## Crystals of space group P3m1 that contain oxygen: calculated band gaps

Calculated values of the band gaps are reported for 6 crystals of space group P3m1 that contain oxygen. The unnamed code was used throughout, with HSE06 as the method. The crystal structures had been relaxed beforehand with PBE. Unlike the other columns, the mean atomic mass is determined by the composition alone and was not calculated.

```
crystal    band gap (eV)  mean atomic mass (u)
CsScWMoO8            5.3                    49
MgZnCd2O4            1.8                    47
ZnGeO2               1.6                    43
AlInCu2O4            0.0                    42
CaTiSeO2             1.6                    40
AlCuO2               0.0                    31
```

In most cases, the mean atomic mass is higher where the band gap is larger. This tendency does not hold for CaTiSeO2 and AlInCu2O4. Although CaTiSeO2 has the larger band gap of the two (1.6 eV against 0.0 eV), its mean atomic mass, 40 u, is lower than that of AlInCu2O4, 42 u.